Calculated values of mean nearest-neighbour distance and surface energy are given below for 9 films with (100) faces. All calculations were performed with SevenNet-l3i5 in SevenNet.

| crystal | crystal structure | film | mean nearest-neighbour distance (Å) | surface energy (J/m²) |
|---|---|---|---|---|
| NbAs2(100) | C2/m | 16.3 Å | 2.6423 | 1.298 |
| TiSi(100) | Cmmm | 9.0 Å | 2.6304 | 1.391 |
| HfSi(100) | Pnma | 13.7 Å | 2.5803 | 2.246 |
| Al3SbAs2(100) | Imm2 | 8.3 Å | 2.5045 | 0.566 |
| NiRhAs(100) | P4/nmm | 7.1 Å | 2.3879 | 1.170 |
| NiPdSi2(100) | Pmn2_1 | 8.5 Å | 2.3172 | 1.432 |
| Ni2SiGe(100) | Pmn2_1 | 10.2 Å | 2.3013 | 1.404 |
| CoP(100) | Pnma | 7.5 Å | 2.1987 | 1.745 |
| TiO2(100) | P4_2/mnm | 4.6 Å | 1.8239 | 0.595 |

HfSi(100) shows the highest surface energy of the table and Al3SbAs2(100) the lowest. No consistent tendency links the surface energy to the mean nearest-neighbour distance among the listed crystals.